The table below contains 6 point defects in crystals that contain silicon, together with their gap between filled and empty levels and maximum atomic spin moment as calculated in VASP 6.6.1 with EV93. The geometries used here come from a relaxation carried out beforehand with r2SCAN.

```
crystal     crystal structure                      defect  gap between filled and empty levels (eV)  max. spin moment of an atom (μB)
CdAg2SiS4              Pmn2_1  Sb-doped, cell of 32 atoms                                     0.206                              0.17
CdCuAgSiS4                I-4  Sb-doped, cell of 32 atoms                                     0.000                              0.31
Si                    diamond  Co-doped, cell of 32 atoms                                     0.000                              0.68
SiO2                 P4_2/mnm  Re-doped, cell of 48 atoms                                     0.303                              0.81
Si2N2O                 Cmc2_1   V-doped, cell of 40 atoms                                     0.646                              0.95
BaSi2                    Pnma   W-doped, cell of 24 atoms                                     0.000                              1.88
```

Within this table, the gap between filled and empty levels and the maximum atomic spin moment appear to be unrelated.